### Elastic constant C44, shear modulus and Debye temperature for a set of crystals that contain indium

Each row is one of 20 crystals that contain indium. The columns give the elastic constant C44, shear modulus and Debye temperature. These are calculated values, obtained with PET-OMat-S in UPET.

```
crystal           structure  C44 (GPa)  shear modulus (GPa)  elastic Debye temperature (K)
NbIn2Ni9             P4/mmm         99                 76.8                            411
GaIn3As4              P-43m         35                 26.9                            246
LiIn2Rh             Heusler         58                 31.1                            253
In2Au          antifluorite         26                 23.0                            177
In5Sb4As                R3m         15                 17.4                            183
In5SbAs4              I-4m2         32                 23.5                            222
InNiCu2              P4/mmm         63                 45.0                            311
AlGa2In3As6            P31m         26                 29.5                            270
AlIn2AsP2             I-4m2         43                 32.9                            312
InNi2Sb              P4/mmm         12                 11.1                            148
InBSbN                 P3m1         24                 40.3                            327
Al2In4P3N3             P3m1         28                 30.2                            317
AlIn2Sb3               P3m1         17                 19.1                            200
In3Fe              P4_2/mnm         53                 39.8                            270
Al4InP4N                R3m         34                 30.0                            389
In3SbP2               I-4m2         31                 24.0                            237
InFe3O6                  R3         65                 69.1                            523
GaInN2                 P3m1         66                 76.7                            479
V3In2N               P4_132         71                 65.6                            401
Sc3Al3In5BN12          P31m         47                 60.8                            488
```

Sorting by shear modulus roughly sorts by Debye temperature too. Crystals with a higher shear modulus mostly have a higher Debye temperature. Compare InNiCu2 and Al4InP4N. InNiCu2 has the higher shear modulus, 45.0 GPa against 30.0 GPa. But its Debye temperature is lower, 311 K against 389 K. 6 crystals in the table contain nitrogen. Their mean Debye temperature is 400 K, against 269 K for the rest.